Elastic constant C12, elastic constant C13 and formation energy of crystals that contain manganese

I calculated elastic constant C12, elastic constant C13 and formation energy for 14 crystals that contain manganese with PBE, using VASP. The results are collected in the table below.

| crystal | structure | C12 (GPa) | C13 (GPa) | formation energy (eV/atom) |
|---|---|---|---|---|
| Sr2MnSnO6 | P-3m1 | 35 | 16.65 | -2.117 |
| Nb2MnCoSb2 | R3m | 107 | 115.24 | -0.321 |
| TiVMnCo | P4mm | 121 | 130.88 | -0.296 |
| MnNi | P4/mmm | 142 | 150.31 | -0.043 |
| MnCdS2 | P-3m1 | 60 | 51.50 | -0.467 |
| MnCdTe2 | R3m | 30 | 25.10 | -0.272 |
| MnZnSO | P3m1 | 69 | 55.85 | -0.971 |
| MnHgS2 | P3m1 | 47 | 39.45 | -0.312 |
| MnCdSe2 | R3m | 39 | 33.15 | -0.504 |
| Mn6Ga2CN | P4/mmm | 109 | 107.61 | -0.242 |
| MnAlNiPd | P4mm | 129 | 143.17 | -0.449 |
| LiMnAsO4 | I-4 | 39 | 45.44 | -1.569 |
| MnIr | P4/mmm | 64 | 178.66 | -0.250 |
| MgMnO2 | P3m1 | 94 | 91.56 | -1.971 |

Crystals with a higher elastic constant C12 mostly have a higher elastic constant C13 as well. Mn6Ga2CN and MnIr are an exception. Mn6Ga2CN has the higher elastic constant C12 (109 GPa against 64 GPa). Yet its elastic constant C13 is lower, at 107.61 GPa against 178.66 GPa. Averaged over the 3 crystals that contain cadmium, the elastic constant C13 is 36.58 GPa, against 97.71 GPa for the remaining ones. The highest elastic constant C13 in the table belongs to MnIr (178.66 GPa), the lowest to Sr2MnSnO6 (16.65 GPa).

Some of these crystals exist only on paper, and calculations like these do not show whether they can all be made.